Below are the surface energy and mean nearest-neighbour distance of 11 films that contain tellurium. All values were calculated at the PET-OMat-S+D3(BJ) level with UPET.

| crystal | crystal structure | film | surface energy (J/m²) | mean nearest-neighbour distance (Å) |
|---|---|---|---|---|
| ZnBe3Te2S2(11-20) | R3m | 5.8 Å | 0.64 | 2.19 |
| Zn2TeSe(11-20) | R3m | 4.1 Å | 0.39 | 2.45 |
| MgCdTe2(11-20) | P3m1 | 9.1 Å | 0.38 | 2.77 |
| Cd5HgTe3Se3(010) | Cm | 13.4 Å | 0.37 | 2.67 |
| Cd3TeSeS(11-20) | P3m1 | 4.3 Å | 0.35 | 2.58 |
| MgZnCd3Te5(11-20) | R3m | 4.5 Å | 0.34 | 2.71 |
| Cd2HgTe2S(010) | Imm2 | 8.9 Å | 0.34 | 2.67 |
| Cd5Te4Se(11-20) | R3m | 4.5 Å | 0.32 | 2.72 |
| Zn2HgTe3(11-20) | P3m1 | 4.4 Å | 0.31 | 2.62 |
| Mg2Zn4Te3S3(010) | Cm | 18.5 Å | 0.29 | 2.42 |
| CdHgTeS(11-20) | R3m | 8.7 Å | 0.28 | 2.58 |

Comparing the mean nearest-neighbour distance with the surface energy across the table, no consistent relation emerges. Of the crystals listed, MgCdTe2(11-20) has the largest mean nearest-neighbour distance, at 2.77 Å, while ZnBe3Te2S2(11-20) has the smallest, at 2.19 Å.